# Maximum shift of a host atom, outward shift of the neighbours, maximum gap near the Fermi level and defect formation energy for a set of point defects in crystals that contain cadmium

For 7 point defects in crystals that contain cadmium, I calculated the maximum shift of a host atom, outward shift of the neighbours, maximum gap near the Fermi level and defect formation energy with r2SCAN in VASP 6.6.1. The results are in the table below.

| crystal | crystal structure | defect | max. shift of a host atom (Å) | mean outward shift of neighbours (Å) | max. gap near the Fermi level (eV) | defect formation energy (eV) |
|---|---|---|---|---|---|---|
| MgZn2Cd3O6 | P3m1 | Cd-on-Zn antisite (site 1 of 2), cell of 36 atoms | 0.2 | 0.19 | 0.42 | 0.7 |
| Cd4Hg2Se3S3 | Cm | Cd vacancy (site 4 of 4), cell of 23 atoms | 0.2 | −0.16 | 0.79 | 3.9 |
| Cd4SeS3 | P3m1 | Cd vacancy (site 3 of 4), cell of 31 atoms | 0.3 | −0.10 | 1.50 | 4.3 |
| Mg5ZnCdSe7 | Imm2 | Mg vacancy (site 3 of 5), cell of 27 atoms | 0.4 | 0.07 | 1.21 | 4.7 |
| Cd6SeS5 | Cm | S vacancy (site 4 of 5), cell of 23 atoms | 0.9 | −0.19 | 1.74 | 3.0 |
| AlInCdTe4 | I-4 | Al-on-In antisite, cell of 35 atoms | 0.2 | −0.17 | 1.89 | −0.2 |
| MgZnCd4Se6 | Cm | Se vacancy (site 5 of 6), cell of 35 atoms | 0.7 | −0.33 | 1.87 | 2.8 |

Crystals with a larger maximum gap near the Fermi level tend, on the whole, to have a smaller outward shift of the neighbours. This does not hold for the Cd vacancy in Cd4SeS3 and the Cd vacancy in Cd4Hg2Se3S3. The maximum gap near the Fermi level of the Cd vacancy in Cd4SeS3 is larger, at 1.50 eV against 0.79 eV, but its outward shift of the neighbours is larger, at −0.10 Å against −0.16 Å. The largest maximum gap near the Fermi level belongs to the Al-on-In antisite in AlInCdTe4 (1.89 eV), and the smallest maximum gap near the Fermi level to the Cd-on-Zn antisite in MgZn2Cd3O6 (0.42 eV).

The defect energies are for neutral defects, with atoms exchanged with the pure elements.